### Crystals of space group P4/mmm that contain ruthenium: density and mean nearest-neighbour distance

We calculated the density and mean nearest-neighbour distance of 12 crystals of space group P4/mmm that contain ruthenium with MACE-MPA-0. The calculations were run in MACE 0.3.16. The results are in the table. The column with the mean atomic mass needs no calculation. The formula is enough to find it.

\begin{tabular}{lrrr}
\hline
crystal & density (g/cm³) & mean nearest-neighbour distance (Å) & mean atomic mass (u) \\
\hline
YHfRu2 & 10.5 & 2.847 & 117.38 \\
Al2PtRu & 10.5 & 2.626 & 87.53 \\
ZnNiRu2 & 10.4 & 2.607 & 81.55 \\
Al4RhRu3 & 7.9 & 2.597 & 64.26 \\
SrRuSO2 & 5.2 & 2.275 & 50.55 \\
RuPbSO2 & 7.7 & 2.266 & 74.47 \\
Ba2RuSnO6 & 6.9 & 2.225 & 59.04 \\
VRuBi2O6 & 8.9 & 2.137 & 66.60 \\
La2TiRuO6 & 6.9 & 2.121 & 52.28 \\
La2AlRuO6 & 7.0 & 2.070 & 50.19 \\
Y2AlRuO6 & 5.9 & 2.031 & 40.19 \\
Sc2AlRuO6 & 4.7 & 1.984 & 31.40 \\
\hline
\end{tabular}

The largest mean nearest-neighbour distance belongs to YHfRu2, with 2.847 Å. The smallest mean nearest-neighbour distance belongs to Sc2AlRuO6, with 1.984 Å. There is a trend in the table. Crystals with a higher mean atomic mass tend to have a larger mean nearest-neighbour distance. An exception is VRuBi2O6. Its mean atomic mass is higher than that of SrRuSO2, at 66.60 u against 50.55 u. Its mean nearest-neighbour distance is smaller, though, at 2.137 Å against 2.275 Å. The same happens with RuPbSO2 and Al4RhRu3. RuPbSO2 has a higher mean atomic mass than Al4RhRu3, 74.47 u compared with 64.26 u. Its mean nearest-neighbour distance is smaller, though: 2.266 Å compared with 2.597 Å. We can follow one element down its group: Sc2AlRuO6 1.984 Å, Y2AlRuO6 2.031 Å, La2AlRuO6 2.070 Å. The mean nearest-neighbour distance grows from each crystal to the next.